Calculated formation energy and band gap of crystals of four elements

Values: formation energy and band gap of 10 crystals of four elements, obtained from PBE calculations run in CP2K 2026.2. The mean atomic mass follows directly from the formula.

| crystal | structure | formation energy (eV/atom) | mean atomic mass (u) | band gap (eV) |
|---|---|---|---|---|
| In3Pt3BC | Amm2 | 0.27 | 119 | 0.000 |
| Al2AgPdSn2 | P-6m2 | −0.05 | 84 | 0.000 |
| Si2SnPbC2 | Cm | 0.47 | 68 | 0.000 |
| Zn2Ge2As3P | C2 | −0.19 | 66 | 0.168 |
| KLaHf2O6 | Pmm2 | −3.33 | 63 | 3.603 |
| Ni2Ru2Si3Ge | Pm | −0.47 | 60 | 0.000 |
| HfGeSn2O8 | P2/m | −1.96 | 51 | 0.977 |
| Na2ScTa2O8 | P4/mmm | −2.27 | 45 | 0.000 |
| Al5GaSbP5 | Cm | −0.53 | 40 | 0.846 |
| K2Al2SO3 | R-3m | −2.19 | 27 | 2.890 |

In most pairs of crystals, the one with the larger band gap has the lower formation energy. The trend fails for Zn2Ge2As3P against Na2ScTa2O8. With the larger band gap (0.168 eV against 0.000 eV), Zn2Ge2As3P has the higher formation energy (−0.19 eV/atom against −2.27 eV/atom). Mean band gap: 1.868 eV for the 4 crystals that contain oxygen, 0.169 eV for the rest. Measured band gaps are usually larger than those from PBE.